Below, 12 crystals that contain phosphorus are compared by their formation energy and density of states near the Fermi level, each calculated with PBEsol as implemented in VASP 6.6.1.

\begin{tabular}{lrrr}
\hline
crystal & structure & formation energy (eV/atom) & DOS within 0.2 eV of the Fermi level (states/eV per atom) \\
\hline
Sc4TiPN4 & Cm & -1.806 & 0.2 \\
NbVPC & P-6m2 & -0.822 & 0.4 \\
SrZrPd2P2 & R3m & -0.809 & 0.2 \\
Ru2P & P-62m & -0.407 & 0.9 \\
MnCrP8 & C2 & -0.377 & 0.3 \\
KNi2Sb2P2 & Immm & -0.256 & 0.4 \\
Zn2PI & R-3m & -0.181 & 0.2 \\
In2SbP & R3m & -0.082 & 0.1 \\
Cd3AsP & P-6m2 & 0.041 & 0.1 \\
Au2PbSbP & Amm2 & 0.058 & 0.4 \\
In4BAs2P3 & R3m & 0.071 & 0.1 \\
GeP2Te4 & I-4m2 & 0.160 & 0.4 \\
\hline
\end{tabular}

For these crystals, the density of states near the Fermi level and the formation energy appear to vary independently of each other. The formation energy spans from -1.806 eV/atom for Sc4TiPN4 up to 0.160 eV/atom for GeP2Te4.